## Calculated density of states near the Fermi level and maximum shift of a host atom of point defects in crystals that contain thallium

The table lists the density of states near the Fermi level and maximum shift of a host atom of 6 point defects in crystals that contain thallium. All values were calculated with PBE in the unnamed plane-wave code.

| crystal | crystal structure | defect | DOS within 0.4 eV of the Fermi level (states/eV per atom) | max. shift of a host atom (Å) |
|---|---|---|---|---|
| Y2InTl5 | I4/mmm | Tl vacancy (next to 2 In, 6 Tl and 4 Y), cell of 31 atoms | 0.540 | 0.163 |
| Tl2WCl6 | Fm-3m | W-on-Tl antisite, cell of 36 atoms | 0.827 | 0.355 |
| Tl | hcp | O interstitial, −1% biaxial strain in the (0001) plane, cell of 37 atoms | 0.473 | 0.082 |
| Ti5TlSe8 | C2/m | Ti vacancy (site 2 of 3), cell of 27 atoms | 0.604 | 0.724 |
| Tl2Pt | I4/mcm | Tl interstitial, cell of 25 atoms | 0.449 | 2.918 |
| CaTl | CsCl type | Tl vacancy, cell of 31 atoms | 0.562 | 0.042 |

Here, knowing the maximum shift of a host atom says little about the density of states near the Fermi level. The maximum shift of a host atom is largest for the Tl interstitial in Tl2Pt, at 2.918 Å, and smallest for the Tl vacancy in CaTl, at 0.042 Å.